### Calculated maximum zone-centre phonon frequency without LO shift, volume per atom and formation energy of crystals that contain tin

Calculated values of the maximum zone-centre phonon frequency without LO shift, volume per atom and formation energy are given below for 11 crystals that contain tin. They were obtained with LDA, using GPAW 26.7.0. The mean atomic mass is included for comparison. It is obtained from the formula rather than from the calculations.

| crystal | structure | max. phonon at Γ, no LO shift (cm⁻¹) | volume per atom (Å³) | mean atomic mass (u) | formation energy (eV/atom) |
|---|---|---|---|---|---|
| MgCuSn | half-Heusler | 237.9 | 18.7 | 68.9 | -0.229 |
| Si3Sn | P3m1 | 464.0 | 22.8 | 50.7 | 0.135 |
| MoSnS4 | P-6m2 | 427.9 | 18.7 | 57.1 | -0.564 |
| Si3Ge4Sn | P-43m | 392.7 | 22.4 | 61.7 | 0.055 |
| KSnBi | P6_3mc | 155.6 | 35.7 | 122.3 | -0.295 |
| LuZnSn | half-Heusler | 186.6 | 21.2 | 119.7 | -0.369 |
| SnSiO4 | I4_1md | 877.7 | 9.7 | 35.1 | -2.432 |
| Si6GeSn | P-42m | 468.8 | 21.5 | 45.0 | 0.072 |
| GeSn | NiAs type | 139.4 | 22.8 | 95.7 | 0.151 |
| GeSnS2 | Cm | 238.2 | 20.7 | 63.9 | -0.437 |
| LiMgRhSn | F-43m | 376.6 | 15.5 | 63.2 | -0.570 |

In general, a higher maximum zone-centre phonon frequency without LO shift is accompanied by a lower mean atomic mass, although the relation is not strict. Comparison of KSnBi with GeSn shows a departure from this pattern. The maximum zone-centre phonon frequency without LO shift of KSnBi is higher (155.6 cm⁻¹ compared with 139.4 cm⁻¹), whereas its mean atomic mass is higher (122.3 u compared with 95.7 u). The mean maximum zone-centre phonon frequency without LO shift is 550.8 cm⁻¹ among the 4 crystals that contain silicon and 251.7 cm⁻¹ among the remaining ones. The maximum zone-centre phonon frequency without LO shift ranges from 139.4 cm⁻¹ for GeSn to 877.7 cm⁻¹ for SnSiO4.